## Densities in crystals of space group P4/mmm

We calculated the densities of 6 crystals of space group P4/mmm. The method was PBE+D3(BJ). The program was ABINIT. The results are collected in the table below. The mean atomic mass is not a calculated result. It follows directly from the chemical formula.

| crystal | density (g/cm³) | mean atomic mass (u) |
|---|---|---|
| AgAu | 14.83 | 152.4 |
| TaRu | 15.08 | 141.0 |
| NbRh | 10.60 | 97.9 |
| TiRh | 8.65 | 75.4 |
| LiO | 2.68 | 11.5 |
| B | 1.92 | 10.8 |

- Let us start with the density. TaRu has the highest density in the table, at 15.08 g/cm³. B has the lowest, at 1.92 g/cm³.
- Now compare the mean atomic mass with the density. Crystals with a higher mean atomic mass mostly have a higher density as well. This is a tendency, not a strict rule.
- Here is one exception. The mean atomic mass of AgAu is 152.4 u, and that of TaRu is 141.0 u. So AgAu has the higher mean atomic mass. But the density of AgAu is lower: 14.83 g/cm³, compared with 15.08 g/cm³ for TaRu.